The table lists the effective hole mass and volume per atom of 16 crystals that contain gallium, calculated with r2SCAN+D3(BJ) in GPAW 26.7.0. Some of these crystals exist only on paper, and calculations like these do not show which of them can be made.

```
crystal              hole mass (mₑ)  volume per atom (Å³)
Ga4In4Se7S (P3m1)              0.43                  26.5
Al5Ga2InTe3Se5 (Pm)            0.40                  27.8
Li4AlGa3C4 (P-43m)             0.38                  10.0
Al7GaTe3Se3S2 (Pm)             0.35                  26.3
GaInSeS (P6_3mc)               0.33                  25.4
GaInSeS (R3m)                  0.33                  25.3
Ga7InSe8 (P3m1)                0.32                  25.1
Ga3InSe4 (Cm)                  0.28                  25.8
Ga2TeSe (P-3m1)                0.26                  27.4
GaInSe2 (R3m)                  0.25                  26.8
GaBP2 (P-4m2)                  0.24                  15.6
GaInTe2 (P-6m2)                0.24                  32.7
Ga2TeSe (P-6m2)                0.23                  27.5
GaP (zinc blende)              0.23                  20.3
Ga2In2TeSe3 (P3m1)             0.22                  28.3
Ga3AsP2 (Imm2)                 0.20                  21.0
```

The effective hole mass does not rise or fall with the volume per atom in any consistent manner here. The volume per atom of Ga4In4Se7S (26.5 Å³) is close to that of GaInSe2 (26.8 Å³). Their effective hole mass, however, differs clearly, at 0.43 mₑ against 0.25 mₑ.